### Calculated Poisson's ratio and elastic constant C11 of crystals of space group P-43m

The table lists 11 crystals of space group P-43m with their Poisson's ratio and elastic constant C11, all calculated with LDA in CP2K.

| crystal | Poisson's ratio | C11 (GPa) |
|---|---|---|
| SiC7 | 0.122 | 765.87 |
| GaB3P4 | 0.177 | 271.37 |
| Si3SnC4 | 0.183 | 356.73 |
| Si5Ge3 | 0.211 | 151.89 |
| Ge7Sn | 0.212 | 114.52 |
| Si7Ge | 0.219 | 160.15 |
| Si3Sn5 | 0.238 | 96.81 |
| Al3GaSb4 | 0.257 | 87.57 |
| Zn4Te3Se | 0.298 | 82.64 |
| In4SbP3 | 0.301 | 88.23 |
| AlIn3N4 | 0.312 | 210.07 |

On the whole, the Poisson's ratio falls as the elastic constant C11 rises: where the elastic constant C11 is higher, the Poisson's ratio tends to be lower. Compare AlIn3N4 and Si3Sn5: the elastic constant C11 is 210.07 GPa for AlIn3N4 and 96.81 GPa for Si3Sn5, while the Poisson's ratio is 0.312 and 0.238. So here the higher elastic constant C11 goes with the higher Poisson's ratio. No crystal here has an elastic constant C11 above that of SiC7, which is 765.87 GPa, and none has one below that of Zn4Te3Se, which is 82.64 GPa.